For 11 films with (11-20) faces, the mean nearest-neighbour distance, density of states near the Fermi level and surface energy were calculated with PBEsol using Quantum ESPRESSO 7.5. The results are given in the table below.

| crystal | crystal structure | film | mean nearest-neighbour distance (Å) | DOS within 0.2 eV of the Fermi level (states/eV per atom) | surface energy (J/m²) |
|---|---|---|---|---|---|
| ZrB2(11-20) | P6/mmm | 7.9 Å | 2.002 | 0.4 | 3.80 |
| ZrNbN2(11-20) | P-6m2 | 6.1 Å | 2.089 | 0.5 | 2.65 |
| W2MoN3(11-20) | P-6m2 | 8.5 Å | 2.103 | 0.5 | 2.14 |
| NbN(11-20) | NiAs type | 8.9 Å | 2.106 | 0.4 | 2.91 |
| ZrNbCN(11-20) | R3m | 9.6 Å | 2.144 | 0.3 | 2.95 |
| Ti2AlN(11-20) | P6_3/mmc | 5.9 Å | 2.164 | 0.7 | 2.47 |
| CoRh(11-20) | WC type | 6.5 Å | 2.445 | 1.4 | 2.76 |
| NbP(11-20) | WC type | 11.5 Å | 2.488 | 0.5 | 2.63 |
| MnBi(11-20) | NiAs type | 6.3 Å | 2.787 | 0.5 | 0.95 |
| Y(11-20) | hcp | 5.4 Å | 3.362 | 2.1 | 1.12 |
| LaY(11-20) | WC type | 9.0 Å | 3.502 | 1.9 | 0.97 |

Of the crystals in the table, LaY(11-20) had the largest mean nearest-neighbour distance (3.502 Å) and ZrB2(11-20) the smallest mean nearest-neighbour distance (2.002 Å). Crystals with a higher surface energy generally had a smaller mean nearest-neighbour distance, although the trend was not strict. Compared with W2MoN3(11-20), CoRh(11-20) had a higher surface energy (2.76 J/m² against 2.14 J/m²) but a larger mean nearest-neighbour distance (2.445 Å against 2.103 Å), contrary to the trend.